A table of density, longitudinal speed of sound and bulk modulus for crystals of space group I4/mmm

For this part of the report we calculated the density, longitudinal speed of sound and bulk modulus of 11 crystals of space group I4/mmm using SevenNet-l3i5 in SevenNet, and the results are collected in the table.

\begin{tabular}{lrrr}
\hline
crystal & density (g/cm³) & longitudinal speed of sound (km/s) & bulk modulus (GPa) \\
\hline
TiTa2Mo2C5 & 10.226 & 6.70 & 294.2 \\
Ba5Se4O & 4.894 & 3.51 & 36.0 \\
Mg4Sb2O & 4.346 & 4.69 & 65.8 \\
Ca5Se4O & 3.619 & 4.90 & 48.4 \\
AlNi7 & 8.273 & 5.94 & 194.3 \\
TiIn2Co5N2 & 8.356 & 5.90 & 217.3 \\
Ca5Te4O & 4.054 & 3.81 & 34.1 \\
Ag2Sb2Te3Se & 6.925 & 3.36 & 55.2 \\
Zr2HfN3 & 9.238 & 6.67 & 247.2 \\
Mn5CoPt2 & 12.050 & 4.71 & 168.3 \\
ZrH2 & 5.551 & 5.43 & 140.0 \\
\hline
\end{tabular}

Most of the time, the crystals whose bulk modulus is higher are also the ones whose longitudinal speed of sound is higher. Mg4Sb2O and Ca5Se4O depart from this pattern. The bulk modulus is higher for Mg4Sb2O (65.8 GPa) than for Ca5Se4O (48.4 GPa), yet the longitudinal speed of sound of Mg4Sb2O, at 4.69 km/s, is lower than the 4.90 km/s found for Ca5Se4O. The highest bulk modulus we found belongs to TiTa2Mo2C5, at 294.2 GPa. The lowest belongs to Ca5Te4O, at 34.1 GPa. One limitation is that calculations like this say nothing about whether each crystal can be made. Some are so far only on paper.